Below are the minimum direct gap, density, mean nearest-neighbour distance and lattice parameter c of 7 crystals of space group P2/m. The calculations used PBEsol+U as implemented in VASP 6.6.1.

| crystal | minimum direct gap (eV) | density (g/cm³) | mean nearest-neighbour distance (Å) | c (Å) |
|---|---|---|---|---|
| Hf3GeO8 | 2.48 | 8.73 | 2.0001 | 9.45 |
| SrCaMg4Sb4 | 0.77 | 4.11 | 2.9325 | 8.08 |
| Ti3GeO8 | 1.93 | 4.55 | 1.9432 | 9.19 |
| SrYbMg4Sb4 | 0.70 | 4.91 | 2.9254 | 8.07 |
| Si3GeO8 | 3.67 | 4.76 | 1.7939 | 8.53 |
| BaSrMg4Sb4 | 0.79 | 4.36 | 2.9771 | 8.19 |
| GeSn3O8 | 0.82 | 6.66 | 1.9980 | 9.40 |

There is a tendency for the minimum direct gap to be larger when the lattice parameter c is larger. The tendency does not hold for GeSn3O8 and Si3GeO8. Although GeSn3O8 has a larger lattice parameter c (9.40 Å against 8.53 Å), its minimum direct gap of 0.82 eV is smaller than the 3.67 eV of Si3GeO8. The lattice parameter c is largest for Hf3GeO8, at 9.45 Å, and smallest for SrYbMg4Sb4, at 8.07 Å.